### Crystals of four elements: density, formation energy and volume per atom

None of the values in this table are measured. The density, formation energy and volume per atom of these 16 crystals of four elements come from PBEsol calculations carried out in the unnamed code. One column is not a result of the calculations at all: the mean atomic mass is given by the formula.

```
crystal	density (g/cm³)	formation energy (eV/atom)	mean atomic mass (u)	volume per atom (Å³)
CdHgSeS (Pmm2)	6.6	-0.40	106	26.706
InCuSn2O6 (Pmm2)	6.1	-1.19	51	13.857
TiAlRhIr (P4mm)	11.0	-0.90	92	14.020
Cd7HgTe2Se6 (Amm2)	6.0	-0.47	107	29.626
Ni3PdSi3Ge (Pm)	7.1	-0.53	55	12.844
CdHg4Te4Se (R3m)	7.5	-0.20	150	33.284
Na2TaNbO6 (R-3)	5.8	-2.63	42	11.837
Sr2HfTiO6 (Fm-3m)	6.5	-3.31	50	12.764
HfTa2Nb2C5 (P1)	11.7	-0.74	79	11.194
Li4CuAg3S4 (I-42m)	4.6	-0.69	45	16.452
Ga2Ag2TeSe3 (C2)	5.8	-0.36	90	25.598
LaScGa2O6 (I-42m)	6.4	-2.63	42	10.892
YScAl2O6 (P-3m1)	4.3	-3.31	28	10.981
ZrIr6Si3Ge3 (P-6m2)	13.0	-0.38	119	15.148
Ga4SbAs4N (R3m)	5.5	-0.12	71	21.411
Ni4Pd4Si5Ge3 (Pm)	7.7	-0.52	64	13.675
```

If we sort the table by volume per atom, CdHg4Te4Se comes out on top with 33.284 Å³ and LaScGa2O6 at the bottom with 10.892 Å³. As a rule, the crystals with a higher formation energy also have a larger volume per atom, though the rule is not strict. A counterexample is Ni3PdSi3Ge, which has a higher formation energy than TiAlRhIr (−0.53 eV/atom against −0.90 eV/atom) and still a volume per atom that is smaller (12.844 Å³ against 14.020 Å³). Averaged over the 3 crystals that contain cadmium, the volume per atom is 29.872 Å³, compared with 14.667 Å³ for the remaining ones.